Calculated formation energy, volume per atom and lattice parameter c of crystals of space group C2/c that contain phosphorus

We calculated the formation energy, volume per atom and lattice parameter c of 6 crystals of space group C2/c that contain phosphorus. The method was SevenNet-l3i5, and the runs were done in SevenNet. One column is different. The mean atomic mass comes from the formula, not from the calculations.

| crystal | formation energy (eV/atom) | volume per atom (Å³) | c (Å) | mean atomic mass (u) |
|---|---|---|---|---|
| NiP2 | −0.3917 | 14.8 | 5.6256 | 40 |
| PtP2 | −0.6442 | 17.5 | 5.8172 | 86 |
| MoP4 | −0.3690 | 16.4 | 5.8631 | 44 |
| PdP2 | −0.4523 | 17.1 | 5.9234 | 56 |
| SbPO5 | −1.7604 | 12.9 | 7.1410 | 33 |
| Sr3Si2P4 | −0.8939 | 25.2 | 7.2206 | 49 |

Put the formation energy next to the lattice parameter c. Where the formation energy is higher, the lattice parameter c is mostly smaller. Not every pair follows this. For MoP4, the formation energy is −0.3690 eV/atom, above the −0.3917 eV/atom of NiP2. But the lattice parameter c of MoP4 is 5.8631 Å, which is larger than the 5.6256 Å of NiP2. Look at NiP2 5.6256 Å, PdP2 5.9234 Å, PtP2 5.8172 Å. Only one element changes, going down a group. The lattice parameter c shows no steady direction.